## Calculated minimum direct gaps for crystals that contain magnesium

The table lists the minimum direct gaps of 10 crystals that contain magnesium, calculated with HSEsol in VASP. Before these calculations, LDA relaxes the crystal structures. The mean atomic mass is not a result of the calculations but follows from the formula.

```
crystal             minimum direct gap (eV)  mean atomic mass (u)
MgHgSe2 (P-4m2)                        1.51                    96
Mg2CdHg2S5 (I-4m2)                     1.92                    72
MgSnSeS (R3m)                          0.98                    64
Mg6TeSe5 (R3)                          3.35                    56
Mg6Te2SeS3 (P3m1)                      2.27                    48
Mg3SeS2 (P3m1)                         3.79                    36
Mg2CdO3 (P-3m1)                        3.94                    35
MgTiO3 (P4mm)                          4.92                    24
Li6MgCl8 (Fm-3m)                       7.69                    23
MgH2 (rutile)                          5.74                     9
```

In most pairs of crystals, the one with the higher mean atomic mass has the smaller minimum direct gap. MgHgSe2 and MgSnSeS go against this tendency: MgHgSe2 has the higher mean atomic mass (96 u against 64 u), yet its minimum direct gap is larger (1.51 eV against 0.98 eV).